**Computed defect formation energy, maximum shift of a host atom and outward shift of the neighbours for point defects in crystals that contain niobium**

The table below has 18 point defects in crystals that contain niobium in it. The columns are defect formation energy, maximum shift of a host atom and outward shift of the neighbours. None of it is measured. It all comes from PET-OMat-S runs in UPET.

| crystal | crystal structure | defect | defect formation energy (eV) | max. shift of a host atom (Å) | mean outward shift of neighbours (Å) |
|---|---|---|---|---|---|
| NbC | zinc blende | Nb vacancy, cell of 31 atoms | 4.20 | 0.16 | 0.2 |
| TaNbO5 | Pm | Ta vacancy, cell of 27 atoms | 16.80 | 0.63 | 0.1 |
| ZrNbC2 | R-3m | Nb vacancy, cell of 27 atoms | 6.12 | 0.10 | 0.1 |
| HfTiNbN3 | Imm2 | Hf vacancy, cell of 29 atoms | 2.33 | 0.23 | 0.1 |
| ZrTiNbN3 | I4mm | Nb vacancy, cell of 29 atoms | 0.57 | 0.16 | 0.0 |
| Nb4C3 | R-3m | C vacancy (site 2 of 2), cell of 27 atoms | -0.63 | 0.05 | 0.0 |
| TiNb2MoN4 | P3m1 | Nb-on-Mo antisite, cell of 32 atoms | -1.43 | 0.03 | 0.0 |
| HfTiNb2N4 | Pmm2 | N vacancy (next to 2 Hf, 2 Nb and 2 Ti), cell of 31 atoms | 2.73 | 0.06 | 0.0 |
| TaNb2CN2 | P-6m2 | Nb-on-Ta antisite, +1.5% biaxial strain in the (0001) plane, cell of 24 atoms | 0.17 | 0.02 | 0.0 |
| Nb3WSi8 | Immm | Si vacancy (site 1 of 3), cell of 35 atoms | 2.70 | 0.09 | 0.0 |
| TiTaNb2C2 | P3m1 | Nb-on-Ta antisite, cell of 24 atoms | 0.22 | 0.01 | 0.0 |
| TaNb3AsP3 | Pmm2 | Ta-on-Nb antisite (next to 2 As and 4 P), cell of 32 atoms | 0.20 | 0.01 | 0.0 |
| Nb4CoP | P4/mcc | Nb vacancy, cell of 23 atoms | 2.86 | 0.13 | 0.0 |
| Nb3Sb | P4_2/mmc | Nb-on-Sb antisite, −2.4% biaxial strain in the (001) plane, cell of 32 atoms | 0.36 | 0.04 | 0.0 |
| TiNbO4 | Pmma | Ti-on-Nb antisite, cell of 24 atoms | -2.28 | 0.08 | 0.0 |
| YNbBe2Si2 | P-3m1 | Be-on-Si antisite, +2% biaxial strain in the (0001) plane, cell of 24 atoms | 1.07 | 0.08 | -0.1 |
| NbCuPd6 | P4/mmm | Pd vacancy (next to 4 Nb and 8 Pd), cell of 31 atoms | 1.70 | 0.08 | -0.1 |
| NbCu3S4 | P-43m | Nb vacancy, cell of 31 atoms | 5.71 | 0.18 | -0.2 |

Now compare the defect formation energy with the maximum shift of a host atom. A higher defect formation energy mostly comes with a larger maximum shift of a host atom. But look at the Nb vacancy in ZrNbC2 and the Hf vacancy in HfTiNbN3. The Nb vacancy in ZrNbC2 has the higher defect formation energy, 6.12 eV against 2.33 eV. Yet its maximum shift of a host atom is smaller: 0.10 Å against 0.23 Å. Here's another one. The N vacancy in HfTiNb2N4 has the higher defect formation energy, 2.73 eV against 0.57 eV for the Nb vacancy in ZrTiNbN3. But its maximum shift of a host atom is smaller: 0.06 Å against 0.16 Å.